### Band gap and electron affinity of single layers

In this exercise we look at 7 single layers. Their band gap and electron affinity were calculated with HSE06, using VASP, and are listed in the table. The crystal structures were relaxed beforehand with PBEsol, a different method from the one used for these values.

| crystal | band gap (eV) | electron affinity (eV) |
|---|---|---|
| HfSn2Se5S | 1.1 | 5.316 |
| Pb2BrN | 1.5 | 4.584 |
| CuSbBr4 | 1.9 | 4.031 |
| AlBAs2 | 2.2 | 3.280 |
| AlBP2 | 2.3 | 3.320 |
| CrBrO | 3.0 | 3.964 |
| AlBN2 | 4.5 | 1.668 |

In most cases, a crystal with a larger electron affinity has a smaller band gap. CrBrO goes against this tendency. Its electron affinity is larger than that of AlBAs2 (3.964 eV against 3.280 eV), yet its band gap, 3.0 eV, is larger than the 2.2 eV of AlBAs2. Grouping the crystals helps here: the 3 that contain boron have a mean electron affinity of 2.756 eV, the rest a mean of 4.474 eV.